### Crystals that contain thorium: refractive index and volume per atom

For 7 crystals that contain thorium, the refractive index and volume per atom below were computed with PBEsol using the unnamed code.

```
crystal           long-wavelength refractive index  volume per atom (Å³)
ThPbBr6 (P-31c)                              2.105                 36.03
ThZr2O6 (C2/m)                               2.128                 14.44
Th2Pb2IBr11 (P1)                             2.128                 36.75
ThPbI2Br4 (Cc)                               2.197                 38.76
ThZrTiO6 (Cm)                                2.237                 13.59
ThTi2O6 (C2/m)                               2.353                 12.70
ThPbI5Br (Cc)                                2.354                 42.57
```

The highest refractive index belongs to ThPbI5Br (2.354), the lowest to ThPbBr6 (2.105). These data show no clear trend of volume per atom with refractive index. The refractive index hardly separates ThTi2O6 (2.353) from ThPbI5Br (2.354), but the volume per atom does: 12.70 Å³ against 42.57 Å³.